Calculations with PBEsol in the unnamed plane-wave code supplied the density, net spin moment per atom and mean nearest-neighbour distance shown for the 9 crystals of space group Imm2 in this table.

| crystal | density (g/cm³) | net moment per atom (μB) | mean nearest-neighbour distance (Å) |
|---|---|---|---|
| CuSiO3 | 5.4 | 0.177 | 1.82 |
| Mn3FeNiPd3 | 9.2 | 2.008 | 2.60 |
| NbV2WO8 | 6.6 | 0.343 | 1.95 |
| V2CrRh5 | 10.6 | 0.042 | 2.59 |
| EuAlGa2Pt | 8.9 | 1.367 | 2.61 |
| TiTa2NbO8 | 7.7 | 0.064 | 2.00 |
| Hf2Ti4TaNbO16 | 6.6 | 0.078 | 1.97 |
| Zn2CuO3 | 5.8 | 0.144 | 1.94 |
| ZrHfTi2VN5 | 8.0 | 0.048 | 2.13 |

As a rule, though with exceptions, a crystal whose density is higher also has a larger mean nearest-neighbour distance. Compare V2CrRh5 with EuAlGa2Pt. The former has the higher density, 10.6 g/cm³ against 8.9 g/cm³, but its mean nearest-neighbour distance is smaller, 2.59 Å against 2.61 Å. Taking only the 5 crystals that contain oxygen, the density averages 6.4 g/cm³, whereas the others average 9.2 g/cm³.